Films with (100) faces: work function, density of states near the Fermi level, mean nearest-neighbour distance and surface energy

For each of 7 films with (100) faces, the table shows the work function, density of states near the Fermi level, mean nearest-neighbour distance and surface energy. These are calculated values (PBEsol, VASP 6.6.1).

| crystal | crystal structure | film | work function (eV) | DOS within 0.2 eV of the Fermi level (states/eV per atom) | mean nearest-neighbour distance (Å) | surface energy (J/m²) |
|---|---|---|---|---|---|---|
| YCuAs2(100) | P4/nmm | 7.7 Å | 4.037 | 0.358 | 2.53 | 1.3 |
| Al2CoNi(100) | Pmma | 6.1 Å | 4.929 | 0.598 | 2.41 | 2.0 |
| TiMoSi2(100) | Pmn2_1 | 5.9 Å | 4.492 | 0.763 | 2.44 | 2.2 |
| RuP(100) | Pnma | 11.0 Å | 5.022 | 0.711 | 2.32 | 2.5 |
| TaNi3(100) | Pmmn | 8.4 Å | 4.927 | 0.670 | 2.48 | 2.6 |
| Ti5MoN6(100) | C2/m | 4.5 Å | 3.384 | 0.733 | 2.04 | 3.0 |
| FeCoB2(100) | Pmn2_1 | 7.5 Å | 5.150 | 0.604 | 1.92 | 3.4 |

By mean nearest-neighbour distance, YCuAs2(100) comes out on top with 2.53 Å and FeCoB2(100) at the bottom with 1.92 Å. Where the mean nearest-neighbour distance is larger, the surface energy is usually lower. TaNi3(100) and Al2CoNi(100) go against this. TaNi3(100) has the larger mean nearest-neighbour distance (2.48 Å against 2.41 Å), yet its surface energy is higher (2.6 J/m² against 2.0 J/m²).